Calculated lattice parameter a, density, lattice parameter b and formation energy of crystals of space group P1 that contain tin

The following values are calculated, not measured: lattice parameter a, density, lattice parameter b and formation energy for 11 crystals of space group P1 that contain tin, obtained with PET-MAD-S 1.6 in UPET.

<table>
<tr><th>crystal</th><th>a (Å)</th><th>density (g/cm³)</th><th>b (Å)</th><th>formation energy (eV/atom)</th></tr>
<tr><td>Si10Ge5Sn</td><td>6.833</td><td>3.64</td><td>7.889</td><td>0.04</td></tr>
<tr><td>GeSnSeS3</td><td>5.741</td><td>3.73</td><td>5.846</td><td>−0.42</td></tr>
<tr><td>MgIn2SnAs4</td><td>7.432</td><td>4.96</td><td>7.427</td><td>−0.39</td></tr>
<tr><td>Be2SiSnSb2As2</td><td>5.694</td><td>4.98</td><td>5.703</td><td>−0.10</td></tr>
<tr><td>Be2SiSnSb3As</td><td>5.800</td><td>5.08</td><td>5.813</td><td>−0.04</td></tr>
<tr><td>CdAg2SnSe2S2</td><td>7.063</td><td>5.23</td><td>7.157</td><td>−0.36</td></tr>
<tr><td>Si3Ge5SnPb</td><td>5.817</td><td>5.24</td><td>7.084</td><td>0.09</td></tr>
<tr><td>Zn4SiGeSn2N8</td><td>5.286</td><td>6.11</td><td>5.603</td><td>−0.40</td></tr>
<tr><td>Hg2GeSnSb3P</td><td>6.278</td><td>6.69</td><td>6.346</td><td>0.06</td></tr>
<tr><td>Hg2GeSnAs3P</td><td>5.980</td><td>6.74</td><td>6.006</td><td>−0.02</td></tr>
<tr><td>Hg2GeSnBi3P</td><td>6.449</td><td>7.92</td><td>6.469</td><td>0.13</td></tr>
</table>

The lattice parameter a and the lattice parameter b broadly rise together. Crystals with a larger lattice parameter a mostly also have a larger lattice parameter b. This does not hold for Hg2GeSnSb3P and Si3Ge5SnPb. Although the lattice parameter a of Hg2GeSnSb3P is larger (6.278 Å compared with 5.817 Å), its lattice parameter b is smaller (6.346 Å compared with 7.084 Å). Of the crystals listed, MgIn2SnAs4 has the largest lattice parameter a, at 7.432 Å, while Zn4SiGeSn2N8 has the smallest, at 5.286 Å.